### Table of Fermi velocity and formation energy for crystals of space group P4/mmm that contain gallium

Calculations with PBEsol in the unnamed code gave the Fermi velocity and formation energy of 16 crystals of space group P4/mmm that contain gallium, which are collected in this table.

```
crystal  mean Fermi velocity (×10⁵ m/s)  formation energy (eV/atom)
GaAlSb2                           8.503                       0.026
GaCuTe2                           7.802                      -0.069
GaAlAs2                           6.994                      -0.141
AlGaNi2                           6.927                      -0.547
GaAlP2                            6.012                      -0.212
TiGa2Ag                           4.870                      -0.334
TiGa3                             4.583                      -0.185
AlGaRu2                           4.546                      -0.475
Ga2CuIr                           4.465                      -0.211
TiGaRu2                           3.953                      -0.611
NbGaCo2                           3.907                      -0.261
Ti2GaMo                           3.662                      -0.419
AlGaIr2                           3.472                      -0.655
Sc2ZnGa                           3.420                      -0.540
La2GaIn                           3.200                      -0.541
AlGaCo2                           2.432                      -0.480
```

The Fermi velocity ranged from 2.432 ×10⁵ m/s for AlGaCo2 to 8.503 ×10⁵ m/s for GaAlSb2. Where the Fermi velocity was higher, the formation energy was usually higher too. AlGaNi2 and NbGaCo2 went against this. With a Fermi velocity of 6.927 ×10⁵ m/s, AlGaNi2 exceeded NbGaCo2, at 3.907 ×10⁵ m/s, yet the formation energy of AlGaNi2 was -0.547 eV/atom and thus lower than the -0.261 eV/atom of NbGaCo2. TiGaRu2 and NbGaCo2 had nearly the same Fermi velocity, 3.953 ×10⁵ m/s and 3.907 ×10⁵ m/s, but clearly different formation energies, -0.611 eV/atom and -0.261 eV/atom.